For 9 crystals of space group Pmn2_1 we calculated the volume per atom and density with PBE, using VASP 6.6.1, and the results are collected in the table below.

```
crystal     volume per atom (Å³)  density (g/cm³)
CoNiGe2                    13.48              8.1
Ag8SnSe6                   24.05              6.7
BaMgB8                     10.81              3.8
Li3TaO4                    11.62              4.7
TiCo2MoSi2                 12.75              6.9
Ti2Ni2PtGe                 14.61              9.1
ZrCoSi2                    14.30              6.0
ZrPtGe2                    18.12              9.9
NiAuSi2                    15.11              8.6
```

The largest volume per atom in the table belongs to Ag8SnSe6, at 24.05 Å³, while BaMgB8 has the smallest, at 10.81 Å³. As a rule, though not in every case, the crystals with a larger volume per atom are also those with a higher density. Ag8SnSe6 and Ti2Ni2PtGe run against this tendency. Although the volume per atom of Ag8SnSe6 is larger, 24.05 Å³ as against 14.61 Å³, its density (6.7 g/cm³) is lower than that of Ti2Ni2PtGe (9.1 g/cm³). To obtain the density, the mean atomic mass is divided by the volume per atom. For masses in u and volumes in Å³, the factor 1.6605 converts the result to g/cm³.

Calculations with PBE usually give slightly larger volumes than measured and therefore slightly lower densities.